The table that follows gives calculated values of electron affinity, ionisation energy and minimum direct gap for 10 sheets that contain bromine. All calculations were run in the unnamed code with PBE+D3(BJ).

| crystal | form | electron affinity (eV) | ionisation energy (eV) | minimum direct gap (eV) |
|---|---|---|---|---|
| AuBr | 2 layers | 3.61 | 5.3 | 1.70 |
| CaCdBr4 | 2 layers | 4.11 | 7.4 | 3.32 |
| HfBrN | 3 layers | 3.98 | 6.1 | 2.11 |
| Nb2SeS3Br4 | single layer | 4.17 | 5.5 | 1.39 |
| CdBr2 | parallel, Br over Cd | 4.13 | 7.2 | 3.06 |
| AlBr3 | 3 layers | 3.19 | 6.9 | 3.80 |
| CaHBr | single layer | 2.62 | 6.9 | 4.25 |
| IrBr3 | single layer | 3.92 | 5.7 | 1.80 |
| LiBiBr2Cl2 | single layer | 3.66 | 6.7 | 3.28 |
| NaLiNb2Br12 | single layer | 5.20 | 6.7 | 1.49 |

No crystal in the table exceeds CaHBr in minimum direct gap (4.25 eV), and none falls below Nb2SeS3Br4 (1.39 eV). A larger minimum direct gap generally goes along with a higher ionisation energy in this table. Counter to this trend, the minimum direct gap of CaHBr (4.25 eV) is larger than that of CaCdBr4 (3.32 eV), and yet the ionisation energy of CaHBr (6.9 eV) is lower than that of CaCdBr4 (7.4 eV).